Calculations with PET-OMat-S in UPET 0.3.1 provided the defect formation energy, outward shift of the neighbours and maximum shift of a host atom of the 8 point defects in crystals that contain selenium listed here.

```
crystal     crystal structure                                               defect  defect formation energy (eV)  mean outward shift of neighbours (Å)  max. shift of a host atom (Å)
Be3Cd3SeS5               P3m1            S vacancy (site 3 of 5), cell of 35 atoms                          4.09                                   0.4                          1.795
Zn3Cd4SeS6                R3m            S vacancy (site 5 of 6), cell of 41 atoms                          3.58                                  -0.1                          0.750
Cd2SeS                   P3m1  Cd vacancy (next to 1 S and 3 Se), cell of 31 atoms                          3.13                                  -0.1                          0.118
Pb2SeS                   R-3m                  Se-on-Pb antisite, cell of 28 atoms                          2.23                                   0.1                          0.155
Cd2TeSe                   R3m                         Te vacancy, cell of 27 atoms                          2.12                                  -0.4                          0.749
Pd2TeSe3                 P2_1           Se vacancy (site 2 of 3), cell of 23 atoms                          1.63                                  -0.1                          0.602
Na3CaYSe4               P-43m                   Ca-on-Y antisite, cell of 36 atoms                          0.91                                   0.2                          0.197
Ge2SnTe2Se               P3m1    Sn-on-Ge antisite (6-fold site), cell of 24 atoms                         -0.36                                   0.1                          0.101
```

For these crystals, the defect formation energy and the outward shift of the neighbours appear unrelated. Crystals that contain tellurium, 3 in this table, reach a mean outward shift of the neighbours of -0.1 Å. The remaining crystals have a mean of 0.1 Å.